Below are 9 crystals of space group P-62m with their elastic constant C12, Debye temperature and elastic constant C11, each calculated with PBEsol using VASP 6.6.1.

| crystal | C12 (GPa) | elastic Debye temperature (K) | C11 (GPa) |
|---|---|---|---|
| SrSb | 29.8 | 205 | 63.3 |
| InAg5 | 108.0 | 206 | 146.4 |
| SrAs | 32.6 | 253 | 77.1 |
| SrP | 34.6 | 308 | 84.5 |
| Pd5Mo | 184.9 | 322 | 341.3 |
| TaPdSi | 154.6 | 405 | 355.8 |
| ZrPdSi | 120.5 | 429 | 263.6 |
| TiTaSi | 121.1 | 436 | 317.2 |
| Ti3Co3Si2Ge | 120.3 | 561 | 315.6 |

The elastic constant C11 is highest for TaPdSi, with 355.8 GPa, and lowest for SrSb, with 63.3 GPa. Crystals with a higher elastic constant C11 mostly have a higher elastic constant C12 as well, though the trend is not strict. One exception is TaPdSi, with an elastic constant C11 of 355.8 GPa and an elastic constant C12 of 154.6 GPa, compared with Pd5Mo, with an elastic constant C11 of 341.3 GPa and an elastic constant C12 of 184.9 GPa. Its elastic constant C11 is higher, but its elastic constant C12 is lower. Crystals that contain strontium, 3 in this table, average 75.0 GPa in elastic constant C11, while the others average 290.0 GPa.